**The formation energy and mean nearest-neighbour distance of crystals that contain oxygen**

Calculations with SevenNet-0 in SevenNet give the formation energy and mean nearest-neighbour distance of 8 crystals that contain oxygen, collected in the table.

| crystal | structure | formation energy (eV/atom) | mean nearest-neighbour distance (Å) |
|---|---|---|---|
| MgHfO3 | Cmce | -3.1674 | 2.0754 |
| ZrSiO4 | P-3m1 | -2.8190 | 1.7602 |
| LiSiBO4 | I-4 | -2.6114 | 1.5859 |
| HfPbO3 | P4mm | -2.6053 | 2.1529 |
| HfSi2SnO8 | P3 | -2.5492 | 1.7538 |
| ZrTiPb2O6 | Pmm2 | -2.3894 | 2.0559 |
| SrZrSnPbO6 | F-43m | -2.3442 | 2.2408 |
| SiGeO4 | I4_1md | -2.1202 | 1.7997 |

Across these crystals, the formation energy does not follow the mean nearest-neighbour distance in any evident way.